The following table gives ionisation energy, minimum direct gap and surface energy relative to the bulk and H2 for 10 films that contain germanium. The values were obtained with PBEsol, as implemented in GPAW.

```
crystal          crystal structure              film  ionisation energy (eV)  minimum direct gap (eV)  surface energy against bulk and H2 (J/m²)
Ge3Sn(001)                    C2/m  14.3 Å, H-capped                   4.381                     0.22                                        0.6
SiGe(001)                     C2/c   5.6 Å, H-capped                   5.261                     2.08                                        0.4
Ge2Sn(11-20)                 P-3m1   8.4 Å, H-capped                   4.485                     0.97                                        0.4
Ge5Sn(100)                   I-4m2   4.1 Å, H-capped                   4.746                     1.31                                        0.4
SiGeSn2(11-20)                 R3m   4.3 Å, H-capped                   4.910                     1.90                                        0.4
SiGe3(11-20)                   R3m   4.0 Å, H-capped                   4.927                     2.05                                        0.3
GeSn(11-20)                   R-3m   8.6 Å, H-capped                   4.480                     0.49                                        0.3
SiGe2(100)                    C2/m   5.9 Å, H-capped                   4.563                     1.42                                        0.3
Si2Ge3Sn(100)               Pmn2_1   4.0 Å, H-capped                   4.987                     1.96                                        0.3
Si3Ge2Sn(11-20)               P3m1   8.0 Å, H-capped                   4.562                     1.05                                        0.2
```

As a tendency, the minimum direct gap is larger for the crystals with a higher ionisation energy. Ge5Sn(100) does not follow this tendency: its ionisation energy is higher than that of SiGe2(100) (4.746 eV compared with 4.563 eV), yet its minimum direct gap is smaller (1.31 eV compared with 1.42 eV).

In this set, Ge3Sn(001) has the lowest ionisation energy, 4.381 eV, and SiGe(001) the highest, 5.261 eV. The mean ionisation energy is 4.868 eV for the 6 crystals that contain silicon and 4.523 eV for all others.